Phosphorus-doped crystals that contain nitrogen: substitution energy and density of states near the Fermi level

Below are 8 phosphorus-doped crystals that contain nitrogen. For each, the table gives substitution energy and density of states near the Fermi level as calculated with PBE in VASP.

```
crystal	crystal structure	defect	substitution energy (eV)	DOS within 0.4 eV of the Fermi level (states/eV per atom)
ZrTi3N4	Cmmm	P-doped, cell of 32 atoms	3.1	0.432
HfMoCN	P3m1	P-doped, cell of 36 atoms	2.0	0.379
NbMo3C2N2	P3m1	P-doped, +1.2% biaxial strain in the (0001) plane, cell of 32 atoms	1.6	0.301
ZrHfCN	R3m	P-doped, cell of 28 atoms	1.2	0.252
Zr2AlN	P6_3/mmc	P-doped, cell of 32 atoms	2.1	0.382
Zr4HfC2N3	Cm	P-doped, cell of 30 atoms	1.2	0.267
Y2BBr2N	–	P-doped, sheet, cell of 24 atoms	0.9	0.220
V2CN	P4/mmm	P-doped, cell of 32 atoms	1.7	0.684
```

Substitution energy ranges from 0.9 eV for P-doped Y2BBr2N to 3.1 eV for P-doped ZrTi3N4. The substitution energy follows the density of states near the Fermi level in most cases. A higher density of states near the Fermi level tends to mean a higher substitution energy. An example that breaks the trend is P-doped V2CN, whose density of states near the Fermi level of 0.684 states/eV per atom is higher than the 0.382 states/eV per atom of P-doped Zr2AlN, but whose substitution energy of 1.7 eV is lower than the 2.1 eV of P-doped Zr2AlN. Neutral defects only. Atoms added or removed come from or go to the pure elements.